## Elastic constant C11, elastic constant C12, formation energy and Young's modulus across crystals of space group R-3m

I ran PET-OMat-S calculations in UPET for 11 crystals of space group R-3m, and the table collects the resulting elastic constant C11, elastic constant C12, formation energy and Young's modulus.

| crystal | C11 (GPa) | C12 (GPa) | formation energy (eV/atom) | Young's modulus (GPa) |
|---|---|---|---|---|
| Sc2Ga2InN5 | 357 | 124.79 | -0.6967 | 252 |
| SiC | 495 | 97.87 | 0.0352 | 424 |
| Pt4GeSe5 | 152 | 83.08 | -0.0451 | 81 |
| FeNi2Bi3S8 | 89 | 37.88 | -0.1829 | 71 |
| AlCoCu2 | 204 | 112.27 | 0.0585 | 126 |
| Cu4GeTe5 | 96 | 49.80 | 0.0109 | 64 |
| Mn2InNi4Sb | 212 | 106.16 | -0.1309 | 82 |
| ZrHf3N4 | 420 | 150.09 | -1.8143 | 342 |
| AgAu4 | 142 | 118.60 | -0.0253 | 31 |
| HfNbGe2 | 182 | 82.88 | -0.3576 | 104 |
| Ti2VMn4W | 327 | 138.18 | -0.2979 | 246 |

- On the whole, the Young's modulus rises along with the elastic constant C11: where the elastic constant C11 is higher, the Young's modulus is usually higher too.
- AgAu4 goes against this. Its elastic constant C11 is higher than that of FeNi2Bi3S8 (142 GPa against 89 GPa), yet its Young's modulus is lower (31 GPa against 71 GPa).
- If you take only the 3 crystals that contain germanium, their mean elastic constant C11 is 143 GPa. For the others it is 281 GPa.
- SiC has the highest elastic constant C11, at 495 GPa, while FeNi2Bi3S8 has the lowest, at 89 GPa.